## Numerical results for gallium-doped crystals: maximum gap near the Fermi level, change in volume per atom and distance to the site's neighbours

For 13 gallium-doped crystals, the maximum gap near the Fermi level, change in volume per atom and distance to the site's neighbours were calculated with LDA, using CP2K, and are listed below.

| crystal | crystal structure | defect | max. gap near the Fermi level (eV) | change in volume (%) | mean distance to neighbours (Å) |
|---|---|---|---|---|---|
| MgSnAsP | I2_12_12_1 | Ga-doped, cell of 32 atoms | 1.0 | −1.243 | 2.4004 |
| CdSnP2 | I-42d | Ga-doped, cell of 32 atoms | 0.3 | −0.593 | 2.3794 |
| AlF3 | R-3c | Ga-doped, cell of 32 atoms | 7.2 | −0.388 | 1.8708 |
| AlSb | zinc blende | Ga-doped, cell of 54 atoms | 1.1 | −0.069 | 2.6326 |
| Al2CdSe4 | I-4 | Ga-doped, cell of 35 atoms | 2.0 | 0.029 | 2.4125 |
| Cu2HgGeS4 | Pmn2_1 | Ga-doped, cell of 32 atoms | 0.2 | 0.113 | 2.2669 |
| SiGe6 | Cm | Ga-doped, cell of 28 atoms | 0.2 | 0.123 | 2.4017 |
| SiGe3 | R3m | Ga-doped, cell of 28 atoms | 0.3 | 0.198 | 2.3829 |
| ZnGeP2 | I-42d | Ga-doped, cell of 40 atoms | 1.1 | 0.266 | 2.3481 |
| Si7Ge6C | R3 | Ga-doped, cell of 28 atoms | 0.4 | 0.420 | 2.3784 |
| SiC | P3m1 | Ga-doped, cell of 40 atoms | 1.5 | 0.957 | 1.9785 |
| Si2GeC3 | P3m1 | Ga-doped, cell of 24 atoms | 0.6 | 1.166 | 2.0211 |
| BSb | zinc blende | Ga-doped, cell of 54 atoms | 0.7 | 1.950 | 2.4574 |

- No consistent trend connects the change in volume per atom with the distance to the site's neighbours here.
- The distance to the site's neighbours ranges from 1.8708 Å for Ga-doped AlF3 to 2.6326 Å for Ga-doped AlSb.
- Splitting the table gives 3 crystals that contain carbon, with a mean distance to the site's neighbours of 2.1260 Å. The other crystals average 2.3553 Å.